Isotopically pure lattice thermal conductivity at 300 K and minimum optical phonon frequency for a set of crystals that contain selenium

This table covers 12 crystals that contain selenium. For each, it gives the isotopically pure lattice thermal conductivity at 300 K and minimum optical phonon frequency, calculated with rev-vdW-DF2 in VASP.

```
crystal,structure,"lattice thermal conductivity at 300 K, single isotopes (W/(m K))",min. optical phonon at Γ (cm⁻¹)
SnSe2,CdI2 type,5,120
BSe,P-3m1,133,126
PtSnSe2S2,Cm,16,82
BiSeCl,P6_3mc,3,20
AlSe,P-6m2,22,22
InSe,R3m,7,37
GaSe,P-6m2,13,19
Ga2SeS,R3m,16,63
TiPtSe2S2,Cm,11,92
HfSnSe2S2,P-3m1,6,26
Al2SeS,R3m,22,75
MoSeS,P6_3mc,45,28
```

We find no clear link between isotopically pure lattice thermal conductivity at 300 K and minimum optical phonon frequency in these crystals. For isotopically pure lattice thermal conductivity at 300 K, BSe stands at the top with 133 W/(m K). BiSeCl stands at the bottom with 3 W/(m K). These calculations do not show whether all of these crystals can be made. Some exist only on paper.